## Band gap, surface energy relative to the bulk and H2, ionisation energy and electron affinity calculated for films that contain germanium

Using VASP, we computed the band gap, surface energy relative to the bulk and H2, ionisation energy and electron affinity of 9 films that contain germanium at the r2SCAN level. The results are listed in the table.

| crystal | crystal structure | film | band gap (eV) | surface energy against bulk and H2 (J/m²) | ionisation energy (eV) | electron affinity (eV) |
|---|---|---|---|---|---|---|
| GeSiC2(100) | P-4m2 | 7.9 Å, H-capped | 2.5 | -0.200 | 4.89 | 2.431 |
| Si2Ge3Sn(11-20) | P3m1 | 6.1 Å, H-capped | 1.7 | 0.208 | 4.83 | 3.129 |
| Si5Ge(100) | Imm2 | 5.8 Å, H-capped | 1.7 | 0.171 | 4.95 | 3.256 |
| SiGe2(001) | C2/c | 6.5 Å, H-capped | 1.4 | 0.220 | 4.83 | 3.387 |
| SiGe5(010) | Imm2 | 12.1 Å, H-capped | 1.1 | 0.344 | 4.48 | 3.407 |
| SiGe3(100) | C2/m | 6.5 Å, H-capped | 1.4 | 0.283 | 4.80 | 3.437 |
| SiGeSn2(11-20) | P3m1 | 8.4 Å, H-capped | 1.2 | 0.103 | 4.68 | 3.517 |
| SiGe4(100) | C2/m | 17.2 Å, H-capped | 1.0 | 0.473 | 4.55 | 3.555 |
| SiGe(10-10) | P6_3mc | 10.2 Å, H-capped | 1.0 | 0.213 | 4.54 | 3.585 |

The band gap and the electron affinity are inversely correlated: where the band gap is larger, the electron affinity is usually smaller. Comparing SiGe3(100) and SiGe5(010) shows a deviation from this behaviour, since SiGe3(100) combines a larger band gap (1.4 eV against 1.1 eV) with an electron affinity that is larger (3.437 eV against 3.407 eV).